The surface energy and mean nearest-neighbour distance of 14 films with (110) faces, calculated at the PET-OMat-S level with UPET, are listed in the table.

| crystal | crystal structure | film | surface energy (J/m²) | mean nearest-neighbour distance (Å) |
|---|---|---|---|---|
| TiC(110) | rock salt | 15.3 Å | 3.346 | 2.120 |
| GdYN2(110) | P4/mmm | 9.8 Å | 0.903 | 2.352 |
| Co(110) | fcc | 6.2 Å | 2.507 | 2.389 |
| MnFe2Co(110) | P4mm | 3.9 Å | 2.451 | 2.434 |
| ZnGeAs2(110) | I-42d | 8.1 Å | 0.558 | 2.444 |
| CoNiPt(110) | I4mm | 7.4 Å | 2.184 | 2.450 |
| Al2Ru(110) | antifluorite | 4.1 Å | 1.307 | 2.462 |
| InCuSe2(110) | I-42d | 4.1 Å | 0.278 | 2.463 |
| NiCu(110) | P4/mmm | 15.7 Å | 2.035 | 2.491 |
| WSiGe(110) | I4mm | 13.9 Å | 1.692 | 2.586 |
| InSb(110) | zinc blende | 7.0 Å | 0.361 | 2.871 |
| Pb2TeS(110) | P4/mmm | 12.6 Å | 0.033 | 2.912 |
| LiPb(110) | CsCl type | 17.6 Å | 0.421 | 3.071 |
| Ca(110) | fcc | 9.6 Å | 0.467 | 3.849 |

As a general tendency, crystals whose mean nearest-neighbour distance is larger have a lower surface energy. This tendency is not followed by CoNiPt(110) and GdYN2(110). Although the mean nearest-neighbour distance of CoNiPt(110) is larger (2.450 Å against 2.352 Å), its surface energy of 2.184 J/m² is higher than the 0.903 J/m² of GdYN2(110). When the crystals are divided according to whether they contain cobalt, mean surface energies of 2.381 J/m² (for the 3 that do) and 1.036 J/m² (for the others) are obtained.